### Outward shift of the neighbours, maximum shift of a host atom and defect formation energy across a set of point defects in crystals that contain arsenic

This update covers 11 point defects in crystals that contain arsenic, with the outward shift of the neighbours, maximum shift of a host atom and defect formation energy of each calculated with PBE in VASP.

| crystal | crystal structure | defect | mean outward shift of neighbours (Å) | max. shift of a host atom (Å) | defect formation energy (eV) |
|---|---|---|---|---|---|
| Ga3SbAs2 | P3m1 | Ga vacancy (site 2 of 6), cell of 35 atoms | −0.18 | 0.280 | 2.87 |
| Al6GaAs7 | R3m | As-on-Al antisite (site 3 of 6), cell of 42 atoms | 0.14 | 0.141 | 2.23 |
| In2AsP | R3m | P-on-In antisite (next to 3 As and 1 P), cell of 28 atoms | −0.13 | 0.134 | 2.03 |
| In4Sb2AsP | P-42m | P-on-Sb antisite, cell of 32 atoms | −0.20 | 0.203 | −0.20 |
| Hf3As2S3 | P-62m | As vacancy, cell of 23 atoms | 0.23 | 0.336 | 1.56 |
| Ni2SbAs | P-6m2 | As-on-Ni antisite, cell of 32 atoms | 0.12 | 0.194 | 1.94 |
| Al4As3P | Cm | P-on-As antisite (site 2 of 4), cell of 32 atoms | −0.06 | 0.071 | −0.24 |
| GaInAsP | R3m | Ga-on-In antisite, cell of 28 atoms | −0.14 | 0.144 | −0.29 |
| K4BeAsP | R3m | Be-on-P antisite, cell of 28 atoms | 0.10 | 0.110 | 4.47 |
| Ga2AsN | P3m1 | N vacancy (site 2 of 2), cell of 31 atoms | −0.04 | 0.445 | 1.54 |
| Ga2In4SbAs5 | P3m1 | Sb-on-As antisite (site 1 of 5), cell of 36 atoms | 0.13 | 0.139 | 0.17 |

Put side by side, the defect formation energy and outward shift of the neighbours values show no clear pattern. At the top end of the outward shift of the neighbours column is the As vacancy in Hf3As2S3 (0.23 Å), and at the bottom end is the P-on-Sb antisite in In4Sb2AsP (−0.20 Å). If we take only the 5 crystals that contain phosphorus, their mean outward shift of the neighbours is −0.09 Å, while the rest of the table averages 0.07 Å. The defect energies are for neutral defects, with atoms exchanged with the pure elements.